Each of the 10 films that contain aluminium in the table was calculated with WC in SIESTA, and the table gives the resulting band gap and ionisation energy. Structural relaxation was carried out in advance with PBEsol, and the values were calculated for those structures.

| crystal | crystal structure | film | band gap (eV) | ionisation energy (eV) |
|---|---|---|---|---|
| Al4C3(11-20) | R-3m | 5.0 Å | 0.204 | 4.6 |
| ScAlN2(11-20) | R-3m | 4.5 Å | 0.152 | 3.4 |
| AlGa2P2N(11-20) | P3m1 | 7.3 Å | 1.397 | 5.4 |
| Ga3AlAs4(11-20) | P3m1 | 10.0 Å | 1.306 | 5.2 |
| AlAs(110) | zinc blende | 14.1 Å | 0.774 | 5.3 |
| AlIn2As3(010) | Imm2 | 6.3 Å | 0.426 | 5.0 |
| Al2TeC(11-20) | R3m | 3.6 Å | 1.411 | 4.9 |
| AlGaPN(11-20) | P3m1 | 3.5 Å | 2.462 | 5.5 |
| AlGaSbAs(11-20) | P3m1 | 8.4 Å | 1.212 | 5.0 |
| AlB2N3(100) | I-4m2 | 8.1 Å | 1.492 | 5.4 |

In most pairs of crystals, the one with the higher ionisation energy also has the larger band gap. The comparison of AlAs(110) with Al2TeC(11-20) runs against the tendency: the ionisation energy of AlAs(110) is higher (5.3 eV against 4.9 eV), whereas its band gap is smaller (0.774 eV against 1.411 eV). In ionisation energy, the table spans from ScAlN2(11-20), at 3.4 eV, up to AlGaPN(11-20), at 5.5 eV.